**Volume per atom, density, transverse speed of sound and formation energy across crystals of space group Cmcm**

The table below lists volume per atom, density, transverse speed of sound and formation energy for 11 crystals of space group Cmcm. All values are calculated, using PBEsol in VASP 6.6.1.

```
crystal  volume per atom (Å³)  density (g/cm³)  transverse speed of sound (km/s)  formation energy (eV/atom)
VZnO3                  13.893              3.9                             2.671                       -2.03
K2PdAs2                27.527              4.0                             1.748                       -0.49
AlSb                   22.939              5.4                             2.363                        0.01
Ag2SiO3                14.207              5.7                             2.005                       -1.42
GdCN2F                 11.807              6.1                             2.838                       -1.71
CuAgS                  17.612              6.4                             1.637                       -0.11
AlMoB                  11.483              6.4                             4.826                       -0.49
BaPd                   28.868              7.0                             1.459                       -0.51
InSb                   27.030              7.3                             1.722                       -0.02
AgAuS                  19.887              9.4                             1.186                        0.05
TiTa2                  17.190             13.2                             1.491                        0.07
```

Crystals with a higher transverse speed of sound mostly have a smaller volume per atom. It's a tendency, not a rule. It doesn't hold for every pair. K2PdAs2 has a transverse speed of sound of 1.748 km/s and AgAuS one of 1.186 km/s. Still, the volume per atom of K2PdAs2 (27.527 Å³) is larger than that of AgAuS (19.887 Å³).